Below are density of states near the Fermi level and mean nearest-neighbour distance for 10 crystals that contain cobalt, as obtained from calculations with PBE in VASP 6.6.1.

```
crystal,structure,DOS within 0.2 eV of the Fermi level (states/eV per atom),mean nearest-neighbour distance (Å)
Co2PtSi6,P-3m1,0.258,2.312
CoB,CsCl type,0.437,2.147
HfCo2NiSi4,Pm,0.476,2.359
CoMoP2,P-3m1,0.555,2.312
ZrCoP,P-62m,0.632,2.471
CoAuSe2,R3m,0.851,2.315
Co3Pd3Si2Ge,P-6,0.900,2.388
Co2NiCu,P-6m2,0.955,2.477
Mn7Co,Pmmm,1.212,2.496
CoPd,CsCl type,1.616,2.598
```

Of all entries, CoPd shows the largest mean nearest-neighbour distance (2.598 Å) and CoB the smallest (2.147 Å). Density of states near the Fermi level and mean nearest-neighbour distance tend to move together here. Crystals with a higher density of states near the Fermi level mostly show a larger mean nearest-neighbour distance. CoB and Co2PtSi6 do not follow this tendency. CoB has the higher density of states near the Fermi level (0.437 states/eV per atom against 0.258 states/eV per atom), but its mean nearest-neighbour distance is smaller (2.147 Å against 2.312 Å).